Computed maximum atomic spin moment, density of states near the Fermi level and degree of spin polarisation near the Fermi level for crystals that contain barium

The maximum atomic spin moment, density of states near the Fermi level and degree of spin polarisation near the Fermi level below are computed values. We got them with AM05 in VASP, for 6 crystals that contain barium. The structures weren't relaxed with the same method. That was done beforehand with PBEsol. The mean atomic mass isn't a calculated result. It follows straight from the formula.

| crystal | max. spin moment of an atom (μB) | DOS within 0.2 eV of the Fermi level (states/eV per atom) | degree of spin polarisation (%) | mean atomic mass (u) |
|---|---|---|---|---|
| Ba2SrRuS6 (R-3) | 1.133 | 1.01 | 13.7 | 65.6 |
| Ba2VSiS6 (P-3m1) | 1.002 | 0.38 | 95.4 | 54.6 |
| Ba2SrRuSe6 (R-3) | 1.083 | 0.87 | 13.8 | 93.7 |
| Ba2SrRuO6 (R-3) | 1.216 | 0.57 | 85.6 | 55.9 |
| BaMn2As2 (I4/mmm) | 1.849 | 0.73 | 18.0 | 79.4 |
| Ba2NbFeO6 (P4/mmm) | 3.316 | 0.26 | 43.7 | 51.9 |

Which crystal has the highest degree of spin polarisation near the Fermi level? That's Ba2VSiS6, at 95.4 %. The lowest belongs to Ba2SrRuS6, at 13.7 %. Now compare the density of states near the Fermi level with the degree of spin polarisation near the Fermi level. A higher density of states near the Fermi level mostly comes with a lower degree of spin polarisation near the Fermi level. The trend isn't perfect. Compare Ba2VSiS6 with Ba2NbFeO6. Density of states near the Fermi level: 0.38 states/eV per atom and 0.26 states/eV per atom. Degree of spin polarisation near the Fermi level: 95.4 % and 43.7 %. So Ba2VSiS6 has the higher density of states near the Fermi level, but its degree of spin polarisation near the Fermi level is higher.